The table below gives calculated band gaps for 11 crystals of space group Cm that contain tellurium, obtained with PBEsol+D3(BJ) as implemented in GPAW. Before these calculations, all geometries had been optimised using PBEsol. Please note that the mean atomic mass is fixed by the formula alone and is not one of the calculated quantities.

| crystal | band gap (eV) | mean atomic mass (u) |
|---|---|---|
| Cd3HgTe4 | 0.270 | 131.0 |
| Zn4TeSe3 | 0.850 | 78.3 |
| Hg10TeSe8S | 0.000 | 139.9 |
| BiSbTe2Se2 | 0.292 | 124.0 |
| Mg6Te5Se | 2.140 | 71.9 |
| Zn3CdHgTe5 | 0.590 | 114.7 |
| Zn3Hg3Te4Se2 | 0.000 | 122.2 |
| Cd10TeSe8S | 0.328 | 95.8 |
| Zn10TeSe8S | 0.950 | 72.3 |
| Cd6Te5Se | 0.506 | 116.0 |
| Mg3ZnCd2Te6 | 1.305 | 94.1 |

Sorting the table by band gap shows that the mean atomic mass is mostly lower where the band gap is larger, though not in every case. The trend does not hold for Cd3HgTe4 and Zn3Hg3Te4Se2. Although Cd3HgTe4 has the larger band gap of the two (0.270 eV versus 0.000 eV), its mean atomic mass of 131.0 u is higher than that of Zn3Hg3Te4Se2 (122.2 u). Of the crystals in the table, 4 contain mercury. Their mean band gap is 0.215 eV, whereas the others average 0.910 eV. Moving down the group in the series Zn10TeSe8S 0.950 eV, Cd10TeSe8S 0.328 eV, Hg10TeSe8S 0.000 eV, the band gap goes down with each step.